### Calculated distance to the site's neighbours and density of states near the Fermi level across point defects in crystals that contain niobium

Below are 9 point defects in crystals that contain niobium. For each one the table gives the distance to the site's neighbours and density of states near the Fermi level, as calculated with PBE in CP2K 2026.2.

```
crystal     crystal structure                                              defect  mean distance to neighbours (Å)  DOS within 0.4 eV of the Fermi level (states/eV per atom)
NbV2WSi8                 Pmmm                          Mn-doped, cell of 24 atoms                             2.57                                                      0.332
TaNb5N6                   R32                                               5% Bi                             2.46                                                      0.134
TaNb3As2P2                 Cm                                             16.7% S                             2.56                                                      0.277
NbP                   WC type  12.5% Cr, +1.5% biaxial strain in the (0001) plane                             2.47                                                      0.379
ZrNb2C3                 P-3m1                                             16.7% O                             2.41                                                      0.342
Nb4AlC3              P6_3/mmc                                            4.17% Hf                             2.22                                                      0.270
Hf3NbN4                 Pm-3m                                            16.7% Zr                             2.29                                                      0.379
Nb3Al                   Pm-3n                                              25% Mg                             2.99                                                      1.288
TiTaNb2N4                P3m1     25% C, +1.5% biaxial strain in the (0001) plane                             2.15                                                      0.339
```

At the top end of the distance to the site's neighbours range sits Nb3Al with 25% Mg with 2.99 Å, and at the bottom end sits TiTaNb2N4 with 25% C with 2.15 Å. For these crystals, distance to the site's neighbours and density of states near the Fermi level do not follow each other in any clear way.